All values below come from PET-MAD-S 1.6 calculations in UPET 0.3.1 and give the surface energy and mean nearest-neighbour distance of 15 films with (001) faces.

| crystal | crystal structure | film | surface energy (J/m²) | mean nearest-neighbour distance (Å) |
|---|---|---|---|---|
| MgAl(001) | Fd-3m | 10.6 Å | 0.900 | 2.8784 |
| TiRuGe(001) | P4/nmm | 18.2 Å | 0.950 | 2.5755 |
| CaSi(001) | Cmcm | 3.9 Å | 0.918 | 2.6667 |
| YInN2(001) | I4_1/amd | 4.6 Å | 1.078 | 2.2733 |
| Li2AgSn2(001) | I4_1/amd | 14.9 Å | 1.125 | 2.7534 |
| CaTiO3(001) | Pnma | 5.3 Å | 1.111 | 1.9345 |
| SiO2(001) | P4_12_12 | 5.1 Å | 2.217 | 1.5636 |
| PtSi(001) | Pnma | 11.8 Å | 1.587 | 2.4254 |
| Ir2SbAsS2(001) | P2_1 | 11.8 Å | 1.260 | 2.3727 |
| HfTiSi4(001) | C2/m | 12.8 Å | 1.669 | 2.4928 |
| PdPtSiGe(001) | P2_1/m | 12.2 Å | 1.091 | 2.4395 |
| SrGeF6(001) | Fm-3m | 12.6 Å | 0.354 | 1.8675 |
| ZrN(001) | rock salt | 13.7 Å | 1.411 | 2.2466 |
| CaF2(001) | Pnma | 13.9 Å | 0.672 | 2.2778 |
| SrCuO2(001) | Cmcm | 3.9 Å | 1.068 | 1.9902 |

The table shows no consistent connection between mean nearest-neighbour distance and surface energy.